The surface energy and mean nearest-neighbour distance given here for 7 films with (101) faces were obtained by calculation, with PBEsol as the method and SIESTA 5.4.2 as the code.

```
crystal        crystal structure    film  surface energy (J/m²)  mean nearest-neighbour distance (Å)
Ba2Mg(101)                I4/mcm  14.0 Å                  0.600                                 3.59
PdPb2(101)                I4/mcm  11.1 Å                  0.724                                 2.86
BaZn2As2(101)             I4/mmm  11.7 Å                  0.788                                 2.67
KFe2As2(101)              I4/mmm   7.1 Å                  1.081                                 2.51
PtO(101)                P4_2/mmc   8.0 Å                  1.162                                 2.00
BaRh2As2(101)             I4/mmm   3.8 Å                  1.184                                 2.57
Cr2In(101)                I4/mmm   8.6 Å                  2.043                                 2.37
```

Across the table, crystals with a higher surface energy mostly have a smaller mean nearest-neighbour distance, although the link is not strict. Not every pair fits the tendency. The surface energy of BaRh2As2(101) (1.184 J/m²) is higher than that of KFe2As2(101) (1.081 J/m²), but the mean nearest-neighbour distance of BaRh2As2(101), 2.57 Å, is larger than the 2.51 Å found for KFe2As2(101). Among all entries, Ba2Mg(101) shows the largest mean nearest-neighbour distance and PtO(101) the smallest mean nearest-neighbour distance, with values of 3.59 Å and 2.00 Å respectively.